### Table of Young's modulus, Debye temperature and bulk modulus for crystals of space group Cmme

Consider 13 crystals of space group Cmme. For each of them, Young's modulus, Debye temperature and bulk modulus were calculated with MACE-MPA-0, using MACE, and the results are collected in the table.

| crystal | Young's modulus (GPa) | elastic Debye temperature (K) | bulk modulus (GPa) |
|---|---|---|---|
| NaAuO | 15.2 | 112 | 34 |
| Cd3AsP | 42.6 | 188 | 49 |
| Mg3AsP | 69.6 | 378 | 53 |
| InCu3O2 | 21.3 | 151 | 68 |
| LiCuO | 40.9 | 285 | 71 |
| PtRhPb4 | 55.9 | 145 | 72 |
| RuMoSi4 | 272.8 | 568 | 209 |
| TaVCo6 | 240.0 | 436 | 210 |
| NbMo | 189.3 | 356 | 252 |
| ZrHfTi2N4 | 334.7 | 603 | 258 |
| TaNbW4 | 308.2 | 343 | 320 |
| WMo | 359.8 | 404 | 341 |
| NbReW | 343.5 | 377 | 345 |

Young's modulus and bulk modulus tend to move together here, a higher Young's modulus mostly coming with a higher bulk modulus. Cd3AsP runs against this trend. Its Young's modulus is higher than that of InCu3O2 (42.6 GPa against 21.3 GPa), yet its bulk modulus is lower (49 GPa against 68 GPa). Mg3AsP and LiCuO do not follow the tendency either. Here Mg3AsP has the higher Young's modulus, at 69.6 GPa against 40.9 GPa for LiCuO, while its bulk modulus is lower, with 53 GPa against 71 GPa. If only the 3 crystals that contain tungsten are taken, the mean bulk modulus is 335 GPa. Without them it is 128 GPa. At the top of the range stands NbReW, with a bulk modulus of 345 GPa. At the bottom stands NaAuO, with 34 GPa.